For 11 crystals of space group Amm2, the table gives the mean nearest-neighbour distance, formation energy and density obtained from PBE calculations in CP2K.

```
crystal     mean nearest-neighbour distance (Å)  formation energy (eV/atom)  density (g/cm³)
Ca2InAg                                  3.1208                      -0.367             4.30
Sc2Zr3Al3                                2.9853                      -0.167             4.45
K6SbPTe8                                 2.9707                      -0.646             3.68
BaSrPt2Sb6                               2.8923                      -0.481             7.73
MgCdSn2S4                                2.5707                      -0.606             3.61
Ta2Nb3P5                                 2.5417                      -1.010             8.25
Pd3PtSi4                                 2.4729                      -0.485             8.88
Nb3Ru2C2N3                               2.1966                      -0.319             8.52
HfPbO3                                   2.1235                      -2.613             9.99
Li2NbSbO6                                1.9237                      -1.788             3.62
Li2TaNbO6                                1.9039                      -2.536             4.45
```

The mean nearest-neighbour distance and the formation energy tend to rise together: crystals with a larger mean nearest-neighbour distance mostly show a higher formation energy. Compare K6SbPTe8 and Nb3Ru2C2N3. Although the mean nearest-neighbour distance of K6SbPTe8 is larger (2.9707 Å against 2.1966 Å), its formation energy (-0.646 eV/atom) is lower than the -0.319 eV/atom of Nb3Ru2C2N3. Among these crystals, Ca2InAg has the largest mean nearest-neighbour distance, at 3.1208 Å, while Li2TaNbO6 has the smallest, at 1.9039 Å.

Usually, PBE overestimates volumes slightly, and the densities are then slightly lower than measured. Calculations of this kind do not show whether all of these crystals can be made, and some exist only on paper.